### Table of formation energy, density of states near the Fermi level, volume per atom and density for crystals of space group F-43m

Below are the formation energy, density of states near the Fermi level, volume per atom and density of 8 crystals of space group F-43m. All values were calculated with rev-vdW-DF2, using CP2K 2026.2.

```
crystal  formation energy (eV/atom)  DOS within 0.2 eV of the Fermi level (states/eV per atom)  volume per atom (Å³)  density (g/cm³)
Li2GaIr                      −0.376                                                       0.29                  13.4              8.6
Li2ZnIr                      −0.165                                                       0.32                  13.4              8.4
Li2GaRh                      −0.408                                                       0.34                  13.4              5.8
Li2CdIr                      −0.021                                                       0.35                  15.6              8.5
Li2AlAg                      −0.257                                                       0.33                  15.6              4.0
InCu2Ag                       0.075                                                       0.27                  16.1              9.0
Cu2AgSn                       0.186                                                       0.23                  16.8              8.7
Li2InAg                      −0.281                                                       0.33                  17.9              5.5
```

In the table, Li2CdIr has the highest density of states near the Fermi level, at 0.35 states/eV per atom, and Cu2AgSn has the lowest density of states near the Fermi level, at 0.23 states/eV per atom. The density of states near the Fermi level tends to fall as the density rises. Compare Li2CdIr with Li2AlAg: the density is 8.5 g/cm³ and 4.0 g/cm³, so Li2CdIr has the higher density. The density of states near the Fermi level of Li2CdIr (0.35 states/eV per atom) is nevertheless higher than that of Li2AlAg (0.33 states/eV per atom). The density is almost equal for Li2GaIr and Li2CdIr, at 8.6 g/cm³ and 8.5 g/cm³. Their density of states near the Fermi level differs clearly: 0.29 states/eV per atom against 0.35 states/eV per atom. The 4 crystals that contain silver have a mean density of states near the Fermi level of 0.29 states/eV per atom. The others have a mean of 0.33 states/eV per atom.